This table gathers calculated Fermi velocities for 10 crystals that contain nickel. The calculations were done in GPAW with LDA. The crystal structures had been relaxed with PBEsol before these calculations. We list the mean atomic mass for reference. It is worked out from the formula, not from the calculations.

```
crystal             mean atomic mass (u)  mean Fermi velocity (×10⁵ m/s)
Ni2OsSi (Heusler)                   83.9                           2.059
Ni2WSn (Heusler)                   105.0                           2.716
Fe2CoNi (P-6m2)                     57.3                           2.089
NiAg (WC type)                      83.3                           3.051
NiAgPCl (R3m)                       58.2                           2.381
Ni3Si (Cu3Au type)                  51.0                           1.693
Al2NiRu (Heusler)                   53.4                           4.545
MgNi2Sn (Heusler)                   65.1                           6.716
NiAg (Cmmm)                         83.3                           3.004
FeNiMo (P3m1)                       70.2                           2.807
```

In this table the mean atomic mass and the Fermi velocity are not related in any clear way.